Table of formation energy, lattice parameter a and density for crystals of space group P6_3/mmc that contain carbon

We calculated the formation energy, lattice parameter a and density of 6 crystals of space group P6_3/mmc that contain carbon with LDA, using VASP, and the results are given below.

<table>
<tr><th>crystal</th><th>formation energy (eV/atom)</th><th>a (Å)</th><th>density (g/cm³)</th></tr>
<tr><td>ZrNb2C</td><td>-0.2804</td><td>3.0995</td><td>7.6</td></tr>
<tr><td>HfNb2C</td><td>-0.2865</td><td>3.0972</td><td>10.0</td></tr>
<tr><td>TiNb2C</td><td>-0.2548</td><td>3.0596</td><td>7.0</td></tr>
<tr><td>Cr2GeC</td><td>-0.1713</td><td>2.8812</td><td>7.4</td></tr>
<tr><td>Cr2GaC</td><td>-0.2135</td><td>2.8101</td><td>7.4</td></tr>
<tr><td>Cr2AlC</td><td>-0.2377</td><td>2.7939</td><td>5.6</td></tr>
</table>

On the whole, the density rose with the lattice parameter a, though not in every case. This did not hold for TiNb2C and Cr2GaC. TiNb2C had a larger lattice parameter a (3.0596 Å, against 2.8101 Å for Cr2GaC), and yet its density was lower: 7.0 g/cm³ against 7.4 g/cm³.